## Crystals of space group Pmc2_1 that contain sulfur: mean nearest-neighbour distance, minimum optical phonon frequency and band gap

For 6 crystals of space group Pmc2_1 that contain sulfur, the table lists mean nearest-neighbour distance, minimum optical phonon frequency and band gap as calculated at the PBEsol level in VASP.

```json
[
  {"crystal": "Hg2SeS", "mean nearest-neighbour distance (Å)": 2.5799, "min. optical phonon at Γ (cm⁻¹)": 20.42, "band gap (eV)": 0.000},
  {"crystal": "LiHS", "mean nearest-neighbour distance (Å)": 1.7256, "min. optical phonon at Γ (cm⁻¹)": 42.03, "band gap (eV)": 3.314},
  {"crystal": "ZnCdSeS", "mean nearest-neighbour distance (Å)": 2.4181, "min. optical phonon at Γ (cm⁻¹)": 35.77, "band gap (eV)": 0.951},
  {"crystal": "ZnBeS2", "mean nearest-neighbour distance (Å)": 2.1546, "min. optical phonon at Γ (cm⁻¹)": 76.35, "band gap (eV)": 3.127},
  {"crystal": "AgHS", "mean nearest-neighbour distance (Å)": 1.7319, "min. optical phonon at Γ (cm⁻¹)": 25.43, "band gap (eV)": 1.034},
  {"crystal": "NaHS", "mean nearest-neighbour distance (Å)": 1.8361, "min. optical phonon at Γ (cm⁻¹)": 20.30, "band gap (eV)": 3.034}
]
```

At the top end of mean nearest-neighbour distance is Hg2SeS with 2.5799 Å. At the bottom end is LiHS with 1.7256 Å. Where the band gap is larger, the mean nearest-neighbour distance tends to be smaller. ZnBeS2 goes against this. Its band gap is larger than that of AgHS (3.127 eV against 1.034 eV), yet its mean nearest-neighbour distance is larger (2.1546 Å against 1.7319 Å). With PBEsol, calculated band gaps usually come out smaller than the measured values.